The table lists the formation energy and effective hole mass of 9 crystals of space group P3m1 that contain nitrogen, calculated with PBEsol in VASP.

| crystal | formation energy (eV/atom) | hole mass (mₑ) |
|---|---|---|
| La2AsN | −1.029 | 0.8 |
| AlGaIn6N8 | −0.269 | 0.1 |
| Al4GaBN6 | −1.163 | 0.8 |
| AlGa2In3N6 | −0.379 | 0.2 |
| YGa4BN6 | −0.572 | 1.1 |
| Y2ScAlIn4N8 | −0.747 | 0.6 |
| Al4GaB7N12 | −1.006 | 0.7 |
| Sc2Ga3BiN6 | −0.577 | 0.5 |
| Ga3InN4 | −0.419 | 0.4 |

Of all entries, AlGaIn6N8 reaches the highest formation energy (−0.269 eV/atom), while Al4GaBN6 stays at the lowest (−1.163 eV/atom). The table shows a tendency for the formation energy to decrease as the effective hole mass increases.

YGa4BN6 breaks the pattern relative to Al4GaB7N12. Its effective hole mass is larger (1.1 mₑ against 0.7 mₑ), and still its formation energy is higher (−0.572 eV/atom against −1.006 eV/atom). Of the crystals, 4 contain indium. Their mean formation energy is −0.454 eV/atom, compared with −0.869 eV/atom for the rest.